We calculated the work function and density of states near the Fermi level of 18 films that contain aluminium with r2SCAN. The calculations were run in VASP 6.6.1, and the results are collected in the table below.

| crystal | crystal structure | film | work function (eV) | DOS within 0.2 eV of the Fermi level (states/eV per atom) |
|---|---|---|---|---|
| Zr3AlIn2(110) | P4/mmm | 4.4 Å | 3.75 | 1.89 |
| Ti5AlSb2(101) | I4/mcm | 9.2 Å | 3.86 | 1.07 |
| TiAl5Ru6(010) | Cmmm | 19.0 Å | 4.72 | 0.76 |
| TiAl2(010) | Pmmn | 9.4 Å | 3.99 | 0.75 |
| Sr2AlPd2(100) | Fdd2 | 7.7 Å | 2.94 | 0.68 |
| Al3Ru4Mo(100) | I4/mmm | 8.5 Å | 4.88 | 0.66 |
| Al2CoNi(001) | P2_1 | 18.3 Å | 4.51 | 0.66 |
| ThAl2(11-20) | P6/mmm | 11.0 Å | 4.10 | 0.58 |
| TiAlNi2(110) | Heusler | 6.2 Å | 4.23 | 0.55 |
| ThLuAl6(11-20) | P-6m2 | 9.4 Å | 3.77 | 0.49 |
| Al2RhIr(110) | P4/mmm | 10.5 Å | 5.05 | 0.35 |
| Nb3Al8(100) | C2/m | 13.8 Å | 3.98 | 0.34 |
| LaAlSi2(11-20) | P-3m1 | 10.4 Å | 3.57 | 0.32 |
| NbAl6W(010) | C2/m | 5.8 Å | 4.37 | 0.32 |
| NbAlN2(11-20) | R-3m | 4.3 Å | 3.78 | 0.30 |
| Al3CuAg(11-20) | P3m1 | 6.3 Å | 4.58 | 0.26 |
| AlCuAg(100) | Imm2 | 7.6 Å | 4.17 | 0.24 |
| AlB2(11-20) | P6/mmm | 7.5 Å | 4.96 | 0.18 |

The density of states near the Fermi level does not follow the work function in any clear way across the crystals listed. The highest density of states near the Fermi level in the table belongs to Zr3AlIn2(110) (1.89 states/eV per atom). The lowest density of states near the Fermi level belongs to AlB2(11-20) (0.18 states/eV per atom). The work function hardly differs between Zr3AlIn2(110) and NbAlN2(11-20), at 3.75 eV and 3.78 eV. Their densities of states near the Fermi level, 1.89 states/eV per atom and 0.30 states/eV per atom, differ clearly.